UPET was used to calculate maximum zone-centre phonon frequency without LO shift, density and minimum optical phonon frequency at the PET-OMAD-S level for 21 crystals that contain ruthenium, and the table reports the values obtained. The column for mean atomic mass is derived from the composition alone.

| crystal | structure | mean atomic mass (u) | max. phonon at Γ, no LO shift (cm⁻¹) | density (g/cm³) | min. optical phonon at Γ (cm⁻¹) |
|---|---|---|---|---|---|
| Zr3RuN4 | P-6m2 | 53.85 | 623 | 8.0 | −285.5 |
| Nb3Ru2N5 | R-3m | 55.09 | 610 | 9.1 | 68.5 |
| TiAgPtRu | F-43m | 112.97 | 201 | 12.5 | 135.9 |
| PtRu5 | P-6m2 | 116.74 | 264 | 14.3 | 73.1 |
| AgRu3 | P4/mmm | 102.77 | 210 | 12.1 | 110.2 |
| RuWN | P4/nmm | 99.64 | 711 | 14.5 | 72.0 |
| CuRu | WC type | 82.31 | 257 | 10.8 | 132.2 |
| NbRu2Mo | P4/mmm | 97.75 | 212 | 10.9 | 99.7 |
| PdRuO2 | R-3m | 59.87 | 662 | 8.9 | 122.9 |
| IrRuSi2 | P4/mmm | 87.36 | 426 | 11.4 | 95.7 |
| TiNbRu2 | Heusler | 85.73 | 238 | 9.6 | 180.2 |
| TiRuW2O8 | Pm | 53.72 | 758 | 8.3 | 95.2 |
| HfRuN2 | P-6m2 | 76.89 | 575 | 12.1 | −389.2 |
| RuMoN2 | P6_3/mmc | 56.26 | 585 | 9.6 | 80.7 |
| IrRu | P4/mmm | 146.64 | 167 | 17.8 | 163.4 |
| Al3CoNiRu | P4mm | 49.94 | 381 | 6.9 | 138.2 |
| Be2PtRu | P4/mmm | 78.54 | 498 | 12.1 | 110.8 |
| Al2Ru3Mo3 | R32 | 80.63 | 350 | 9.4 | 105.9 |
| TiAl2Ru3 | P-3m1 | 67.51 | 332 | 8.3 | 162.0 |
| SrRu2P2 | I4/mmm | 70.34 | 380 | 6.6 | 100.5 |
| Rh4Ru3 | C2/m | 102.12 | 226 | 12.6 | 125.7 |

The largest value of maximum zone-centre phonon frequency without LO shift is found for TiRuW2O8, the smallest for IrRu. The two values are 758 cm⁻¹ and 167 cm⁻¹. Crystals with a higher maximum zone-centre phonon frequency without LO shift mostly have a lower mean atomic mass. Compare RuWN (maximum zone-centre phonon frequency without LO shift 711 cm⁻¹, mean atomic mass 99.64 u) with TiAl2Ru3 (maximum zone-centre phonon frequency without LO shift 332 cm⁻¹, mean atomic mass 67.51 u). Here the crystal with the higher maximum zone-centre phonon frequency without LO shift has the higher mean atomic mass.

Phonon frequencies are tabulated in the usual convention, with imaginary frequencies entered as negative numbers. Any negative entry therefore marks the structure as unstable in its present form.